**Volume per atom and band gap across crystals of three elements**

We calculated the volume per atom and band gap of 6 crystals of three elements with r2SCAN, using VASP 6.6.1, and collected the results in the table below. The mean atomic mass comes straight from the formula, not from the calculations.

| crystal | volume per atom (Å³) | band gap (eV) | mean atomic mass (u) |
|---|---|---|---|
| Nb2WMo (P2/m) | 16.72 | 0.000 | 116.4 |
| LiAg2Sn (P4_2/mmc) | 18.29 | 0.000 | 85.3 |
| Al3Sb2N (Imm2) | 21.19 | 0.000 | 56.4 |
| MgCu2S2 (I4/mmm) | 15.51 | 0.388 | 43.1 |
| Si14GeSn (P-42m) | 21.07 | 0.497 | 36.5 |
| Mg5CdO6 (P4/mmm) | 10.12 | 2.069 | 27.5 |

Where the mean atomic mass is higher, the band gap is usually smaller.